Point defects in crystals that contain phosphorus: substitution energy, distance to the site's neighbours and change in volume per atom

We calculated the substitution energy, distance to the site's neighbours and change in volume per atom for 12 point defects in crystals that contain phosphorus using PET-MAD-S 1.6 in UPET, and the results are gathered in the table.

```
crystal      crystal structure                      defect  substitution energy (eV)  mean distance to neighbours (Å)  change in volume (%)
CuPN2                    I-42d  Cl-doped, cell of 32 atoms                       3.1                            2.187                   5.9
LiPF6                      R-3  Sb-doped, cell of 32 atoms                       2.0                            1.895                   5.2
GaInAsP                     Pm  Sb-doped, cell of 24 atoms                       0.5                            2.694                   1.9
Al3As2P                   Imm2  Te-doped, cell of 30 atoms                       0.3                            2.679                   1.8
In4SbAs2P                 P3m1  Se-doped, cell of 32 atoms                      −0.5                            2.791                   1.5
AlGa3SbAsP2               Aem2  Hg-doped, cell of 32 atoms                       1.6                            2.547                   1.1
GaP                zinc blende  Se-doped, cell of 32 atoms                       0.0                            2.532                   1.0
InPt5P                  P4/mmm  Ga-doped, cell of 28 atoms                       0.1                            2.508                   0.9
Ga6Sb3As2P                  Cm  Te-doped, cell of 24 atoms                      −0.1                            2.727                   0.9
Al3SbAsP                    Cm  Te-doped, cell of 36 atoms                      −0.6                            2.722                   0.1
Al2In2AsP3                Pmm2  Zn-doped, cell of 32 atoms                       0.9                            2.399                  −0.2
AlCuGe2P4                  I-4  Si-doped, cell of 32 atoms                       1.2                            2.299                  −0.7
```

Of all entries, Se-doped In4SbAs2P has the largest distance to the site's neighbours (2.791 Å) and Sb-doped LiPF6 has the smallest distance to the site's neighbours (1.895 Å). By and large, the distance to the site's neighbours and the substitution energy move in opposite directions here: where the distance to the site's neighbours is larger, the substitution energy is usually lower. The trend does not hold for Sb-doped GaInAsP compared with Se-doped GaP. Although Sb-doped GaInAsP has the larger distance to the site's neighbours, 2.694 Å against 2.532 Å, its substitution energy of 0.5 eV is higher than the 0.0 eV of Se-doped GaP. Hg-doped AlGa3SbAsP2 is another exception. Its distance to the site's neighbours is larger than that of Ga-doped InPt5P (2.547 Å against 2.508 Å), yet its substitution energy, at 1.6 eV, is higher than the 0.1 eV of Ga-doped InPt5P. Although the distance to the site's neighbours of Hg-doped AlGa3SbAsP2 (2.547 Å) nearly matches that of Se-doped GaP (2.532 Å), the substitution energy of Hg-doped AlGa3SbAsP2 is 1.6 eV, well away from the 0.0 eV of Se-doped GaP. Defect energies are given for neutral defects, with atoms exchanged with the pure elements.